Here we compare 6 point defects in crystals that contain tantalum by their gap between filled and empty levels, maximum atomic spin moment and substitution energy. All values come from calculations with PBE in SIESTA.

```
crystal    crystal structure                      defect  gap between filled and empty levels (eV)  max. spin moment of an atom (μB)  substitution energy (eV)
TaNbO5                    Pm   N-doped, cell of 28 atoms                                     0.896                              0.60                      4.17
YTaO4                   C2/c  Hf-doped, cell of 24 atoms                                     0.000                              0.45                      2.43
Ta2O5                   Cmmm   N-doped, cell of 28 atoms                                     0.590                              0.77                      4.92
LaTaO4                Cmc2_1   P-doped, cell of 24 atoms                                     0.559                              0.52                      6.90
Li2TaNbO6                 R3  Zr-doped, cell of 40 atoms                                     0.000                              0.12                      0.71
YScTa2O8                  P2   P-doped, cell of 24 atoms                                     0.340                              0.62                      7.35
```

As a rule, the gap between filled and empty levels is larger where the maximum atomic spin moment is larger. The tendency does not hold for N-doped Ta2O5 and N-doped TaNbO5. Although N-doped Ta2O5 has a larger maximum atomic spin moment (0.77 μB against 0.60 μB), its gap between filled and empty levels is smaller than that of N-doped TaNbO5 (0.590 eV against 0.896 eV).

The defect energies refer to neutral defects, with atoms exchanged with the pure elements.